Each of the 9 crystals of space group Pm in the table has been treated with PET-OMat-S in UPET 0.3.1, and the maximum zone-centre phonon frequency without LO shift, minimum optical phonon frequency and Young's modulus given there are the results of these calculations.

| crystal | max. phonon at Γ, no LO shift (cm⁻¹) | min. optical phonon at Γ (cm⁻¹) | Young's modulus (GPa) |
|---|---|---|---|
| In8Sb5As3 | 196.31 | 31.61 | 53.1 |
| Al3In3Co2Ag2 | 334.49 | 50.89 | 98.5 |
| Ni3PdSi2Sn2 | 350.94 | 74.32 | 105.5 |
| Mn3WAs2P2 | 354.68 | 127.45 | 213.2 |
| Ni4Pt4Si5Ge3 | 422.11 | 57.33 | 159.2 |
| TiCoNi2Si4 | 425.49 | 85.05 | 130.7 |
| Ti2TaNiSi4 | 455.09 | 123.96 | 178.4 |
| In8As3N5 | 488.47 | 38.41 | 83.3 |
| ZnAl6SiN8 | 851.24 | 165.59 | 296.9 |

No crystal in the table exceeds ZnAl6SiN8 in minimum optical phonon frequency (165.59 cm⁻¹), and none falls below In8Sb5As3 (31.61 cm⁻¹). Where the Young's modulus is higher, the minimum optical phonon frequency is usually higher too. Counter to this trend, the Young's modulus of Ni4Pt4Si5Ge3 (159.2 GPa) is higher than that of Ni3PdSi2Sn2 (105.5 GPa), and yet the minimum optical phonon frequency of Ni4Pt4Si5Ge3 (57.33 cm⁻¹) is lower than that of Ni3PdSi2Sn2 (74.32 cm⁻¹). Taken together, the 3 crystals that contain indium reach a mean minimum optical phonon frequency of 40.30 cm⁻¹. For the remaining crystals the mean is 105.62 cm⁻¹.